### Films with (11-20) faces compared by band gap and ionisation energy

The table lists the band gap and ionisation energy of 12 films with (11-20) faces, calculated with PBEsol+D3 in GPAW 26.7.0. The geometries come from a prior relaxation with PBEsol.

```
crystal,crystal structure,film,band gap (eV),ionisation energy (eV)
BeO(11-20),wurtzite,4.0 Å,5.950,6.6
Cd2PI(11-20),P3m1,4.3 Å,2.252,5.7
AlGaAsN(11-20),P3m1,3.6 Å,2.259,5.5
Zn2Cd2TeS3(11-20),P3m1,8.1 Å,1.568,5.5
AlGaInAs3(11-20),P3m1,4.1 Å,1.656,5.4
AlGaPN(11-20),P3m1,7.0 Å,1.088,5.4
Al2PN(11-20),P3m1,6.9 Å,1.481,5.3
Ga3AsP2(11-20),P3m1,5.8 Å,0.262,5.3
MgZnNF(11-20),P-6m2,3.5 Å,2.432,5.2
Ga3SbAsP(11-20),P3m1,8.1 Å,0.874,4.8
In2BAs3(11-20),P3m1,8.0 Å,0.682,4.8
In2SbAs(11-20),R3m,6.7 Å,0.243,4.7
```

No crystal in the table exceeds the ionisation energy of BeO(11-20), 6.6 eV, and none falls below that of In2SbAs(11-20), 4.7 eV. In general, the ionisation energy increases with the band gap, though not in every case. Compare MgZnNF(11-20) and Zn2Cd2TeS3(11-20). With 2.432 eV, the band gap of MgZnNF(11-20) is larger than the 1.568 eV of Zn2Cd2TeS3(11-20), yet its ionisation energy, 5.2 eV, is lower than 5.5 eV. The tendency likewise fails for Ga3SbAsP(11-20) and Ga3AsP2(11-20). With 0.874 eV against 0.262 eV, Ga3SbAsP(11-20) has the larger band gap, while its ionisation energy (4.8 eV) is lower than that of Ga3AsP2(11-20) (5.3 eV). The 6 crystals that contain arsenic have a mean ionisation energy of 5.1 eV, the others one of 5.6 eV.